# Calculated formation energy, maximum atomic spin moment and mean nearest-neighbour distance for crystals that contain titanium

What follows is a table of formation energy, maximum atomic spin moment and mean nearest-neighbour distance for 7 crystals that contain titanium, computed with AM05 in VASP 6.6.1. Unlike the other columns, the mean atomic mass is simply worked out from the formula and is not a computed result.

| crystal | formation energy (eV/atom) | max. spin moment of an atom (μB) | mean atomic mass (u) | mean nearest-neighbour distance (Å) |
|---|---|---|---|---|
| TiAg3 (P6_3/mmc) | 0.115 | 0.56 | 92.87 | 2.839 |
| TiAl (WC type) | -0.257 | 0.00 | 37.42 | 2.835 |
| Ti3Mn (Cu3Au type) | 0.100 | 2.19 | 49.63 | 2.779 |
| Ti3Mn3Sn2 (P-6m2) | -0.095 | 1.74 | 68.23 | 2.650 |
| Ti3Cu4 (I4/mmm) | -0.125 | 0.22 | 56.83 | 2.562 |
| TiCoGe (P-62m) | -0.672 | 0.00 | 59.81 | 2.438 |
| TiCr3N4 (Pm-3m) | -0.740 | 2.25 | 32.49 | 2.058 |

If you sort the crystals by maximum atomic spin moment, the mean atomic mass jumps around without any clear trend.